**Values of volume per atom and formation energy across crystals that contain niobium**

Calculations with rev-vdW-DF2 in CP2K give the volume per atom and formation energy of 16 crystals that contain niobium, collected in the table.

```
crystal,volume per atom (Å³),formation energy (eV/atom)
Ti2NbN3 (Pmmm),9.93,-1.75
Ti3Nb2VN6 (Amm2),9.73,-1.62
Li2TaNbS6 (Pmc2_1),19.80,-1.21
Nb3SeS5 (Cm),19.94,-1.17
Nb3Al3N8 (Pm),13.53,-1.09
Nb2SnS6 (P-3m1),20.37,-0.94
NbW3S8 (Pm),18.60,-0.91
NbWSe2S2 (Cm),19.98,-0.90
NbSnS4 (P2/m),22.05,-0.76
NbMoSe4 (Cm),21.54,-0.75
Nb3Ga3N8 (Pm),14.08,-0.63
HfTiNb2Si8 (P2),15.03,-0.49
HfNbVSi6 (P2),14.64,-0.44
TaNbWSi6 (Fmm2),14.45,-0.32
Nb2W (I4/mmm),17.21,-0.02
Nb3In (Pm-3n),18.80,0.04
```

Among these crystals, the volume per atom of NbSnS4 is largest, at 22.05 Å³. That of Ti3Nb2VN6 is smallest, at 9.73 Å³. The volume per atom and the formation energy show no clear relation in this table. Crystals that contain nitrogen, 4 in number, average 11.82 Å³ in volume per atom, while the rest average 18.53 Å³. With similar volumes per atom of 18.60 Å³ and 18.80 Å³, NbW3S8 and Nb3In still differ markedly in formation energy: -0.91 eV/atom against 0.04 eV/atom.